For 13 carbon vacancies, we calculated the outward shift of the neighbours and maximum shift of a host atom with MACE-MPA-0 in MACE 0.3.16, and the results are collected in the table below.

```
crystal    crystal structure                                               defect  mean outward shift of neighbours (Å)  max. shift of a host atom (Å)
CaMgC2O6                 R-3                          C vacancy, cell of 39 atoms                                 -0.24                           0.45
WSiC2                 P6_3mc            C vacancy (3-fold site), cell of 31 atoms                                 -0.09                           0.27
TaNbSi2C4               P3m1  C vacancy (next to 3 Si and 1 Ta), cell of 31 atoms                                 -0.03                           0.27
NbSi3C4                 P3m1            C vacancy (site 2 of 4), cell of 31 atoms                                  0.02                           0.18
Nb2CO                   R-3m                          C vacancy, cell of 27 atoms                                 -0.09                           0.13
TaSi4C5                  R3m            C vacancy (site 2 of 5), cell of 39 atoms                                 -0.10                           0.12
Hf2CO                   R-3m                          C vacancy, cell of 27 atoms                                  0.01                           0.11
Zr3NbC4                 R-3m  C vacancy (next to 3 Nb and 3 Zr), cell of 31 atoms                                  0.08                           0.11
NbC                rock salt                          C vacancy, cell of 53 atoms                                  0.10                           0.10
Hf5C2N3                 R-3m                          C vacancy, cell of 29 atoms                                  0.09                           0.10
Ti3NbC4                 R-3m  C vacancy (next to 3 Nb and 3 Ti), cell of 31 atoms                                  0.08                           0.09
ZrTa4C5                 C2/m           C vacancy (next to 6 Ta), cell of 29 atoms                                  0.06                           0.07
Nb2C                    Pnma                          C vacancy, cell of 23 atoms                                  0.01                           0.04
```

Among the crystals listed, the largest maximum shift of a host atom is found for the C vacancy in CaMgC2O6, at 0.45 Å, while the C vacancy in Nb2C has the smallest, at 0.04 Å. Across the table, outward shift of the neighbours and maximum shift of a host atom broadly move in opposite directions. Exceptions do occur. The C vacancy in Zr3NbC4 has a larger outward shift of the neighbours than the C vacancy in Nb2C (0.08 Å against 0.01 Å), yet its maximum shift of a host atom is larger (0.11 Å against 0.04 Å). Nor does the tendency hold for the C vacancy in TaNbSi2C4 and the C vacancy in TaSi4C5. Here the outward shift of the neighbours of the C vacancy in TaNbSi2C4, -0.03 Å, is larger than the -0.10 Å of the C vacancy in TaSi4C5, but the corresponding maximum shift of a host atom values are 0.27 Å and 0.12 Å, so the maximum shift of a host atom of the C vacancy in TaNbSi2C4 is larger.